# Table of elastic constant C12, elastic constant C13 and volume per atom for crystals that contain platinum

The following table holds calculated elastic constant C12, elastic constant C13 and volume per atom for 14 crystals that contain platinum. We run all calculations with PET-OMAD-S in UPET.

```json
[
  {"crystal": "LiPt2S3", "structure": "R-3m", "C12 (GPa)": 39.30, "C13 (GPa)": 26.8, "volume per atom (Å³)": 18.410},
  {"crystal": "BaSrPt2As2", "structure": "P-3m1", "C12 (GPa)": 99.80, "C13 (GPa)": 37.9, "volume per atom (Å³)": 24.290},
  {"crystal": "MgGa3Pt", "structure": "I4mm", "C12 (GPa)": 80.20, "C13 (GPa)": 50.0, "volume per atom (Å³)": 17.525},
  {"crystal": "HgPtTeSe", "structure": "P4/mmm", "C12 (GPa)": 115.12, "C13 (GPa)": 55.1, "volume per atom (Å³)": 21.817},
  {"crystal": "ZnPtGe2", "structure": "P-3m1", "C12 (GPa)": 80.90, "C13 (GPa)": 62.2, "volume per atom (Å³)": 17.643},
  {"crystal": "Al4CuPt", "structure": "R-3m", "C12 (GPa)": 76.06, "C13 (GPa)": 74.3, "volume per atom (Å³)": 16.400},
  {"crystal": "Al2CuPt", "structure": "P-3m1", "C12 (GPa)": 116.09, "C13 (GPa)": 85.9, "volume per atom (Å³)": 15.945},
  {"crystal": "Al2Cu5Pt", "structure": "R-3m", "C12 (GPa)": 122.58, "C13 (GPa)": 87.6, "volume per atom (Å³)": 12.466},
  {"crystal": "PdPtTe2", "structure": "P-3m1", "C12 (GPa)": 105.84, "C13 (GPa)": 89.8, "volume per atom (Å³)": 21.384},
  {"crystal": "Ag5Pt3", "structure": "R-3m", "C12 (GPa)": 131.54, "C13 (GPa)": 109.0, "volume per atom (Å³)": 15.815},
  {"crystal": "Hf3Pt4", "structure": "I4/mmm", "C12 (GPa)": 145.68, "C13 (GPa)": 123.5, "volume per atom (Å³)": 17.609},
  {"crystal": "Pt2NCl", "structure": "P-4m2", "C12 (GPa)": 74.85, "C13 (GPa)": 123.6, "volume per atom (Å³)": 14.993},
  {"crystal": "Cu5Pt3", "structure": "R-3m", "C12 (GPa)": 139.36, "C13 (GPa)": 125.6, "volume per atom (Å³)": 12.942},
  {"crystal": "Pt6GeSb", "structure": "I4mm", "C12 (GPa)": 221.99, "C13 (GPa)": 158.0, "volume per atom (Å³)": 15.805}
]
```

In most cases, a higher elastic constant C13 goes together with a smaller volume per atom. One departure is seen for PdPtTe2, whose elastic constant C13 of 89.8 GPa is higher than the 50.0 GPa of MgGa3Pt, while its volume per atom of 21.384 Å³ is larger than the 17.525 Å³ of MgGa3Pt. Of all crystals in the table, Pt6GeSb has the highest elastic constant C13 (158.0 GPa) and LiPt2S3 the lowest (26.8 GPa).